Computed volume per atom and density for a set of crystals of space group Pm-3m

This memo collects calculated volume per atom and density for 12 crystals of space group Pm-3m. The calculations were run with r2SCAN in VASP. No calculation was needed for the mean atomic mass, since it follows from the formula.

```
crystal  volume per atom (Å³)  mean atomic mass (u)  density (g/cm³)
Pt                      17.68                 195.1             18.3
Hg                      27.74                 200.6             12.0
Rh                      15.94                 102.9             10.7
Pd                      17.12                 106.4             10.3
LaRh3C                  15.19                  91.9             10.1
Cr                      12.51                  52.0              6.9
Ti                      18.37                  47.9              4.3
Ba                      60.47                 137.3              3.8
N                        6.32                  14.0              3.7
B                        6.69                  10.8              2.7
CaB6                    10.11                  15.0              2.5
Rb                     102.68                  85.5              1.4
```

The volume per atom and the mean atomic mass mostly move in the same direction. A crystal with a larger volume per atom usually also has a higher mean atomic mass. One exception: Rb has a larger volume per atom than Pt (102.68 Å³ against 17.68 Å³), while the mean atomic mass of Rb is lower (85.5 u against 195.1 u). The volume per atom ranges from 6.32 Å³ for N to 102.68 Å³ for Rb.